Computed formation energy and maximum atomic spin moment of crystals that contain platinum

We computed formation energy and maximum atomic spin moment with PBEsol in Quantum ESPRESSO for 10 crystals that contain platinum, and the table gives the results.

```
crystal             formation energy (eV/atom)  max. spin moment of an atom (μB)
CoNi2Pt (P2/m)                          -0.022                             1.815
FeNiPdPt (R3m)                          -0.027                             2.869
Ni2Pt (I4/mmm)                          -0.032                             0.734
Mn3CoNiPt (P4mm)                        -0.047                             3.521
MnNi2Pt (Pmmm)                          -0.080                             3.176
Fe4Ni3Pt (C2/m)                         -0.100                             2.661
MnFe2Co5Pt4 (Pmmm)                      -0.101                             2.995
Fe2Ni4PdPt (Pm)                         -0.102                             3.061
MnFe3Ni5Pt3 (Pmmm)                      -0.135                             3.298
MnFe2Pd5Pt4 (Pmmm)                      -0.188                             3.775
```

There is a clear tendency in the table for a larger maximum atomic spin moment to come with a lower formation energy. The tendency does not hold for Mn3CoNiPt compared with MnFe2Co5Pt4. Although the maximum atomic spin moment of Mn3CoNiPt is larger, at 3.521 μB against 2.995 μB, its formation energy of -0.047 eV/atom is higher than the -0.101 eV/atom of MnFe2Co5Pt4. For the maximum atomic spin moment, the extremes are MnFe2Pd5Pt4 (3.775 μB) and Ni2Pt (0.734 μB). A mean maximum atomic spin moment of 3.353 μB holds for the 5 crystals that contain manganese, while the rest average 2.228 μB.